Calculated mean nearest-neighbour distance, net spin moment per atom and work function of films with (110) faces

The table below lists the mean nearest-neighbour distance, net spin moment per atom and work function of 14 films with (110) faces, all calculated with PBE in VASP.

<table>
<tr><th>crystal</th><th>crystal structure</th><th>film</th><th>mean nearest-neighbour distance (Å)</th><th>net moment per atom (μB)</th><th>work function (eV)</th></tr>
<tr><td>Fe2CoNi(110)</td><td>Pmmm</td><td>6.2 Å</td><td>2.42</td><td>1.989</td><td>4.8</td></tr>
<tr><td>FeCo(110)</td><td>CsCl type</td><td>6.0 Å</td><td>2.42</td><td>2.254</td><td>4.8</td></tr>
<tr><td>Mn3Si(110)</td><td>Fm-3m</td><td>8.0 Å</td><td>2.42</td><td>0.926</td><td>4.6</td></tr>
<tr><td>Fe(110)</td><td>bcc</td><td>16.0 Å</td><td>2.44</td><td>2.322</td><td>4.8</td></tr>
<tr><td>FeNi(110)</td><td>P4mm</td><td>7.1 Å</td><td>2.46</td><td>1.677</td><td>4.5</td></tr>
<tr><td>Co2NiIr(110)</td><td>Pmmm</td><td>4.2 Å</td><td>2.47</td><td>1.212</td><td>5.1</td></tr>
<tr><td>AlFe(110)</td><td>CsCl type</td><td>16.3 Å</td><td>2.47</td><td>0.516</td><td>4.6</td></tr>
<tr><td>Al2CoPt(110)</td><td>P4/mmm</td><td>8.5 Å</td><td>2.49</td><td>0.021</td><td>4.9</td></tr>
<tr><td>MnZnNi2(110)</td><td>–</td><td>8 Å, Mn at the surface</td><td>2.49</td><td>1.148</td><td>4.5</td></tr>
<tr><td>Mn2NiAu(110)</td><td>P4/mmm</td><td>4.2 Å</td><td>2.51</td><td>2.260</td><td>4.4</td></tr>
<tr><td>NiAu(110)</td><td>P4/mmm</td><td>4.2 Å</td><td>2.60</td><td>0.297</td><td>5.2</td></tr>
<tr><td>Fe3Pd2Pt(110)</td><td>P4/mmm</td><td>7.7 Å</td><td>2.61</td><td>1.699</td><td>4.7</td></tr>
<tr><td>NiPt(110)</td><td>P4/mmm</td><td>15.4 Å</td><td>2.62</td><td>0.549</td><td>5.3</td></tr>
<tr><td>GdZn(110)</td><td>CsCl type</td><td>5.1 Å</td><td>3.02</td><td>3.872</td><td>3.3</td></tr>
</table>

Al2CoPt(110) and Mn2NiAu(110) have nearly the same mean nearest-neighbour distance (2.49 Å and 2.51 Å), but clearly different net spin moments per atom (0.021 μB and 2.260 μB). The mean nearest-neighbour distance and the net spin moment per atom show no obvious trend against each other in this set.